The table lists the volume per atom and density of 6 crystals of space group I-42m that contain tin, calculated with PBE in the unnamed plane-wave code.

| crystal | volume per atom (Å³) | density (g/cm³) |
|---|---|---|
| Rb2Tl4HgSn | 37.6 | 7.22 |
| CdSnBi2Te4 | 30.6 | 7.86 |
| Zr2CdSnTe4 | 29.9 | 6.42 |
| RbAg2SnSe4 | 29.3 | 5.21 |
| Cu2ZnSnSe4 | 23.9 | 5.44 |
| FeRu2SnS4 | 19.1 | 5.47 |

As a tendency, crystals with a larger volume per atom also showed a higher density. A counterexample was RbAg2SnSe4 compared with FeRu2SnS4. Its volume per atom of 29.3 Å³ exceeded the 19.1 Å³ of FeRu2SnS4, but its density of 5.21 g/cm³ was lower than the 5.47 g/cm³ of FeRu2SnS4. The density follows from the mean atomic mass (in u) divided by the volume per atom (in Å³), times 1.6605 for g/cm³. The density ranged from 5.21 g/cm³ for RbAg2SnSe4 to 7.86 g/cm³ for CdSnBi2Te4.